# Calculated elastic constant C13, minimum optical phonon frequency, bulk modulus and density of crystals of space group P-6m2

For 7 crystals of space group P-6m2, we calculated the elastic constant C13, minimum optical phonon frequency, bulk modulus and density with PET-OMat-S in UPET 0.3.1, and the results are collected in the table below.

\begin{tabular}{lrrrr}
\hline
crystal & C13 (GPa) & min. optical phonon at Γ (cm⁻¹) & bulk modulus (GPa) & density (g/cm³) \\
\hline
HfW5N6 & 281 & 60 & 351 & 15.623 \\
NiIr11 & 211 & 24 & 323 & 21.018 \\
Ni2CuMo & 123 & 97 & 181 & 9.232 \\
ZrCo6Ge5Sn & 88 & -107 & 162 & 8.598 \\
Ti6GaSn & 74 & 94 & 114 & 5.716 \\
Cr3W2N5 & 38 & 46 & 189 & 10.633 \\
RbTiPBr2 & 16 & 66 & 35 & 3.542 \\
\hline
\end{tabular}

Across the table, bulk modulus and elastic constant C13 broadly rise together. Exceptions do occur. Cr3W2N5 has a higher bulk modulus than ZrCo6Ge5Sn (189 GPa against 162 GPa), yet its elastic constant C13 is lower (38 GPa against 88 GPa). At 281 GPa, the elastic constant C13 of HfW5N6 is the highest in the table. That of RbTiPBr2, 16 GPa, is the lowest. In the phonon frequencies listed in the table, negative values denote imaginary frequencies, which indicate that the structure is not stable in this form.